Table entries give the minimum direct gaps for 9 crystals that contain silicon. These values come from optB86b-vdW calculations carried out in VASP. Structural relaxation preceded these calculations and was done with LDA. Mean atomic masses are taken from the formula of each crystal.

```json
[
  {"crystal": "ZrSiGe2O8", "structure": "Cmm2", "minimum direct gap (eV)": 2.572, "mean atomic mass (u)": 32.71},
  {"crystal": "SiO2", "structure": "P4_12_12", "minimum direct gap (eV)": 5.737, "mean atomic mass (u)": 20.03},
  {"crystal": "Ru4Si3Ge", "structure": "R3", "minimum direct gap (eV)": 0.299, "mean atomic mass (u)": 70.15},
  {"crystal": "Si14GeSn", "structure": "P-42m", "minimum direct gap (eV)": 0.303, "mean atomic mass (u)": 36.53},
  {"crystal": "Si7Ge3", "structure": "Cm", "minimum direct gap (eV)": 0.900, "mean atomic mass (u)": 41.45},
  {"crystal": "ZrSi5N8", "structure": "I-4", "minimum direct gap (eV)": 3.485, "mean atomic mass (u)": 24.55},
  {"crystal": "Os4Si3Ge", "structure": "R3", "minimum direct gap (eV)": 0.536, "mean atomic mass (u)": 114.73},
  {"crystal": "HfSiGe2O8", "structure": "Cmm2", "minimum direct gap (eV)": 2.628, "mean atomic mass (u)": 39.99},
  {"crystal": "SiGe2SnO8", "structure": "Cmm2", "minimum direct gap (eV)": 2.181, "mean atomic mass (u)": 35.00}
]
```

- In general, the mean atomic mass falls as the minimum direct gap rises, though not in every case.
- The tendency does not hold for Si7Ge3 and Si14GeSn: Si7Ge3 has the larger minimum direct gap, 0.900 eV against 0.303 eV, but a higher mean atomic mass, 41.45 u against 36.53 u.
- HfSiGe2O8 and SiGe2SnO8 form a second exception. HfSiGe2O8 has the larger minimum direct gap of the two, at 2.628 eV against 2.181 eV. Its mean atomic mass, however, is higher than that of SiGe2SnO8, at 39.99 u against 35.00 u.
- Averaged over the 4 crystals that contain oxygen, the minimum direct gap is 3.280 eV. The remaining crystals average 1.105 eV.